# Data set: volume per atom and band gap of crystals that contain scandium

We calculate the volume per atom and band gap of 9 crystals that contain scandium with PBEsol, running Quantum ESPRESSO, and collect the results in this table.

| crystal | structure | volume per atom (Å³) | band gap (eV) |
|---|---|---|---|
| Sc2TlP3 | P-6m2 | 19.865 | 0.000 |
| Sc3SnC | Pm-3m | 17.971 | 0.000 |
| LiScPd2 | P4/mmm | 15.105 | 0.000 |
| Sc2SN | P4/mmm | 14.129 | 0.000 |
| Sc2InN3 | Cmcm | 13.592 | 1.296 |
| Sc5BN6 | P3m1 | 12.857 | 1.606 |
| ScGa4InN6 | P3m1 | 12.498 | 0.998 |
| Sc2GaInN4 | P4mm | 11.168 | 0.265 |
| Sc3Si2N3O4 | I-4m2 | 9.394 | 1.433 |

Averaged over the 6 crystals that contain nitrogen, the band gap comes to 0.933 eV. The other crystals give a mean of 0.000 eV. A larger band gap generally goes with a smaller volume per atom in this table. Compare Sc2InN3 with Sc2GaInN4: Sc2InN3 has a larger band gap (1.296 eV against 0.265 eV), and still its volume per atom is larger (13.592 Å³ against 11.168 Å³).